## Fermi velocity and density of states near the Fermi level of crystals of space group P4/mmm

Recorded below are the Fermi velocity and density of states near the Fermi level of 8 crystals of space group P4/mmm. Every value was calculated with r2SCAN using VASP 6.6.1. Geometries were taken from a prior relaxation with PBE.

| crystal | mean Fermi velocity (×10⁵ m/s) | DOS within 0.2 eV of the Fermi level (states/eV per atom) |
|---|---|---|
| HfTaCN | 9.11 | 0.32 |
| HfNbCN | 7.94 | 0.36 |
| TiNbC2 | 6.62 | 0.31 |
| MnSn | 5.53 | 0.76 |
| TaVC2 | 5.28 | 0.50 |
| HfVCN | 4.31 | 0.40 |
| TaAlCo2 | 3.97 | 0.66 |
| TiTaCo2 | 2.81 | 0.76 |

Sorting the table by density of states near the Fermi level shows the Fermi velocity decreasing for the most part. The tendency fails for MnSn relative to HfVCN: the density of states near the Fermi level is higher for MnSn (0.76 states/eV per atom, as against 0.40 states/eV per atom), whereas the Fermi velocity is higher (5.53 ×10⁵ m/s, as against 4.31 ×10⁵ m/s). The Fermi velocity ranges from 2.81 ×10⁵ m/s for TiTaCo2 to 9.11 ×10⁵ m/s for HfTaCN. A mean Fermi velocity of 6.65 ×10⁵ m/s is found for the 5 crystals that contain carbon, and of 4.10 ×10⁵ m/s for the rest. Each step down the group gives a higher value of Fermi velocity: HfVCN 4.31 ×10⁵ m/s, HfNbCN 7.94 ×10⁵ m/s, HfTaCN 9.11 ×10⁵ m/s. Calculations such as these leave open whether all of the crystals can be produced. Some exist only on paper.